The table below lists the electron affinity, ionisation energy and minimum direct gap of 16 films with (11-20) faces, calculated with PBE+D3(BJ) in SIESTA 5.4.2. The crystal structures had been relaxed with PBEsol beforehand.

```
crystal             crystal structure    film  electron affinity (eV)  ionisation energy (eV)  minimum direct gap (eV)
Cs2SnF6(11-20)                  P-3m1   6.3 Å                     1.9                   7.382                     5.52
Na3I2Br(11-20)                  P-6m2   8.6 Å                     2.1                   5.952                     3.90
LiAlO2(11-20)                    R-3m   8.4 Å                     2.2                   5.850                     3.62
Mg3ZnSe4(11-20)                  R-3m   3.8 Å                     3.2                   6.227                     3.11
MgZnSeS(11-20)                    R3m   6.0 Å                     3.1                   5.887                     2.78
MgZnO2(11-20)                     R3m   8.1 Å                     3.1                   5.207                     2.19
Ga2AsP(11-20)                    P3m1   3.9 Å                     3.6                   5.552                     1.93
Al2GaIn2As5(11-20)                R3m   4.1 Å                     3.5                   5.274                     1.90
Al5Sb4As(11-20)                   R3m   4.3 Å                     3.5                   5.037                     1.69
Ga2InP3(11-20)                   P3m1   7.9 Å                     3.9                   5.165                     1.62
HgCdTe2(11-20)                   P3m1   9.2 Å                     3.6                   5.136                     1.52
GaAlAs2(11-20)                   P3m1  16.0 Å                     3.8                   5.031                     1.34
In2AsP(11-20)                     R3m   8.5 Å                     3.7                   4.997                     1.25
CdHg4Te4Se(11-20)                 R3m   6.8 Å                     3.7                   4.922                     1.24
GaInN2(11-20)                    P3m1   8.4 Å                     4.4                   5.257                     0.84
GaN(11-20)                       R-3m   6.3 Å                     3.5                   4.128                     0.66
```

Among the entries, GaInN2(11-20) has the largest electron affinity, at 4.4 eV, and Cs2SnF6(11-20) has the smallest electron affinity, at 1.9 eV. Ordering the crystals by electron affinity shows that the minimum direct gap mostly runs the other way. Those with a larger electron affinity usually have a smaller minimum direct gap. Against this tendency, Ga2InP3(11-20) has a larger electron affinity than GaN(11-20) (3.9 eV and 3.5 eV) but a larger minimum direct gap (1.62 eV and 0.66 eV).